The density of states near the Fermi level, maximum shift of a host atom and outward shift of the neighbours of point defects in crystals that contain phosphorus

Calculations with r2SCAN in the unnamed code provided the density of states near the Fermi level, maximum shift of a host atom and outward shift of the neighbours of 12 point defects in crystals that contain phosphorus, which are listed in the table below.

| crystal | crystal structure | defect | DOS within 0.4 eV of the Fermi level (states/eV per atom) | max. shift of a host atom (Å) | mean outward shift of neighbours (Å) |
|---|---|---|---|---|---|
| TaNb3AsP3 | Pmm2 | Ta-on-Nb antisite (next to 2 As and 4 P), cell of 32 atoms | 0.209 | 0.0 | 0.00 |
| Ti5Ni4P4 | I4/m | Ni-on-P antisite, cell of 26 atoms | 0.674 | 0.1 | 0.01 |
| Hf2AsP | P6_3/mmc | As vacancy, cell of 31 atoms | 0.318 | 0.1 | 0.05 |
| LiFeP | P4/nmm | Li vacancy, cell of 23 atoms | 0.664 | 0.1 | 0.00 |
| TaNbAsP | Imm2 | Ta vacancy, cell of 35 atoms | 0.372 | 0.1 | -0.01 |
| HfP | P6_3/mmc | Hf vacancy, cell of 31 atoms | 0.309 | 0.1 | -0.03 |
| Sn4As3P | Pm-3m | As-on-Sn antisite (next to 6 As), cell of 32 atoms | 0.316 | 0.1 | -0.06 |
| InP | rock salt | In-on-P antisite, cell of 32 atoms | 0.330 | 0.2 | 0.19 |
| Nb4P3C | P3m1 | Nb vacancy (site 7 of 8), cell of 47 atoms | 0.415 | 0.2 | -0.19 |
| Sc7P3 | P6_3mc | Sc vacancy (site 1 of 3), cell of 39 atoms | 0.877 | 0.4 | 0.03 |
| Al2Ga4PN5 | P3m1 | Al vacancy (next to 1 N), cell of 35 atoms | 0.051 | 0.7 | 0.11 |
| In4SbPN2 | Cm | N vacancy (site 1 of 2), cell of 31 atoms | 0.148 | 1.6 | -0.17 |

Of all entries, the Sc vacancy in Sc7P3 shows the highest density of states near the Fermi level and the Al vacancy in Al2Ga4PN5 the lowest, with values of 0.877 states/eV per atom and 0.051 states/eV per atom. The density of states near the Fermi level and the maximum shift of a host atom show no clear relation in this table.